# Calculated effective electron mass, band gap and volume per atom of crystals that contain indium

The table below gives the effective electron mass, band gap and volume per atom of 7 crystals that contain indium, calculated with PBEsol in VASP.

\begin{tabular}{lrrrr}
\hline
crystal & structure & electron mass (mₑ) & band gap (eV) & volume per atom (Å³) \\
\hline
Sc3InO6 & Pc & 0.58 & 3.7 & 11.5 \\
Li2ScInO4 & P-3m1 & 0.40 & 2.4 & 12.9 \\
Sc2AlInN4 & Pmma & 0.55 & 1.3 & 11.0 \\
Al3InAs2P2 & R3m & 0.33 & 1.3 & 22.9 \\
AlIn7O12 & P1 & 0.16 & 1.1 & 11.8 \\
TaInGe2O6 & P4/mmm & 0.26 & 0.7 & 13.1 \\
ScAlIn2As4 & P3m1 & 0.08 & 0.5 & 26.8 \\
\hline
\end{tabular}

- The largest effective electron mass in the table belongs to Sc3InO6, at 0.58 mₑ, and the smallest to ScAlIn2As4, at 0.08 mₑ.
- The effective electron masses and band gaps broadly rise together: crystals with a larger effective electron mass mostly show a larger band gap.
- Compare Sc2AlInN4 with Li2ScInO4: the effective electron mass is 0.55 mₑ for Sc2AlInN4 and 0.40 mₑ for Li2ScInO4, so larger for Sc2AlInN4, whereas the band gap of Sc2AlInN4, 1.3 eV, is smaller than that of Li2ScInO4, 2.4 eV.

Band gaps calculated with PBEsol are usually smaller than measured ones.